The table lists the longitudinal speed of sound and mean nearest-neighbour distance of 9 crystals of four elements. The values were calculated with MACE-MPA-0 in MACE.

| crystal | structure | longitudinal speed of sound (km/s) | mean nearest-neighbour distance (Å) |
|---|---|---|---|
| AlGa5AsP5 | Cm | 5.46 | 2.328 |
| Mg2SiGeO6 | R3 | 8.61 | 1.867 |
| ZnCdSeS | Pmm2 | 4.03 | 2.466 |
| Al3Ga2InP6 | Pm | 6.52 | 2.394 |
| HfNbAl4C6 | C2/m | 6.83 | 2.161 |
| Ca2TiSnO6 | Pmm2 | 5.85 | 2.027 |
| Al3InSb3As | R3m | 4.31 | 2.608 |
| Hf3Al2MoN2 | P3m1 | 5.11 | 2.361 |
| BaSr2Ti3O9 | P-3m1 | 7.72 | 2.144 |

The lowest longitudinal speed of sound is found for ZnCdSeS, with 4.03 km/s. The highest is found for Mg2SiGeO6, with 8.61 km/s. Crystals with a higher longitudinal speed of sound mostly have a smaller mean nearest-neighbour distance. The tendency does not hold for Al3Ga2InP6 and AlGa5AsP5. The longitudinal speed of sound of Al3Ga2InP6 is higher: 6.52 km/s against 5.46 km/s. But its mean nearest-neighbour distance is larger: 2.394 Å against 2.328 Å. The mean longitudinal speed of sound is 7.39 km/s for the 3 crystals that contain oxygen. It is 5.38 km/s for the rest.